### Calculated values of density and volume per atom for a set of crystals of space group P6_3/mcm

For this table we calculated the density and volume per atom of 10 crystals of space group P6_3/mcm, using PBEsol as implemented in Quantum ESPRESSO 7.5. The mean atomic mass column needs no calculation of its own, since the formula fixes it.

```
crystal   mean atomic mass (u)  density (g/cm³)  volume per atom (Å³)
Nb5N6                    49.87             7.61                10.885
K2CO3                    23.03             2.60                14.684
Ti5Si3                   40.45             4.47                15.030
Nb5P6                    59.12             5.99                16.394
Hf5Si3                  122.09            11.24                18.034
Nb5As6                   83.10             7.56                18.240
Zr5Si3                   67.55             5.98                18.769
Hf5CuSn3                145.79            12.15                19.930
Sc5Sn3                   72.61             5.33                22.643
Sr5As3H                  73.76             4.62                26.503
```

Crystals with a higher mean atomic mass tend to have a larger volume per atom as well, though not in every case. The trend does not hold for Hf5Si3 and Sc5Sn3. Hf5Si3 has a higher mean atomic mass than Sc5Sn3 (122.09 u and 72.61 u). Its volume per atom of 18.034 Å³ is still smaller than the 22.643 Å³ of Sc5Sn3.

Hf5CuSn3 and Sr5As3H also go against the tendency: Hf5CuSn3 has the higher mean atomic mass of the two (145.79 u against 73.76 u), yet its volume per atom is smaller (19.930 Å³ against 26.503 Å³). In the series Nb5N6 10.885 Å³, Nb5P6 16.394 Å³, Nb5As6 18.240 Å³, only one element changes, moving down its group, and the volume per atom rises at each step. The mean volume per atom is 15.173 Å³ for the 3 crystals that contain niobium and 19.370 Å³ for all the others.